# Selenium-doped crystals: distance to the site's neighbours and change in volume per atom

Using the chgnet package with CHGNet 0.3.0, we obtained the distance to the site's neighbours and change in volume per atom of 14 selenium-doped crystals, listed in the table below.

```
crystal      crystal structure                      defect  mean distance to neighbours (Å)  change in volume (%)
ZnO                zinc blende  Se-doped, cell of 32 atoms                             2.39                   4.1
InN                   wurtzite  Se-doped, cell of 36 atoms                             2.67                   3.4
Na4Li2MnCl8             I4/mmm  Se-doped, cell of 30 atoms                             2.86                   2.5
In7As4P3                    R3  Se-doped, cell of 28 atoms                             2.81                   1.6
CaCd2P2                  P-3m1  Se-doped, cell of 30 atoms                             2.95                   1.2
In6As5P                     Pm  Se-doped, cell of 24 atoms                             2.81                   0.9
ZnGeP2                   I-42d  Se-doped, cell of 32 atoms                             2.56                   0.9
MgZn5S6                   P3m1  Se-doped, cell of 36 atoms                             2.52                   0.7
BaClF                   P4/nmm  Se-doped, cell of 24 atoms                             3.38                   0.7
Ge                    P6_3/mmc  Se-doped, cell of 48 atoms                             2.67                   0.6
GaInAs2                   P3m1  Se-doped, cell of 36 atoms                             2.72                   0.2
AlP                zinc blende  Se-doped, cell of 32 atoms                             2.59                  -0.1
Al3Sb2As                  P3m1  Se-doped, cell of 36 atoms                             2.65                  -0.9
Cs2TiPCl                 P-6m2  Se-doped, cell of 35 atoms                             2.74                  -1.6
```

The distance to the site's neighbours spans from 2.39 Å for Se-doped ZnO to 3.38 Å for Se-doped BaClF. We find no clear link between the change in volume per atom and the distance to the site's neighbours for this set of crystals. The mean distance to the site's neighbours is 2.99 Å for the 3 crystals that contain chlorine and 2.67 Å for the remaining ones.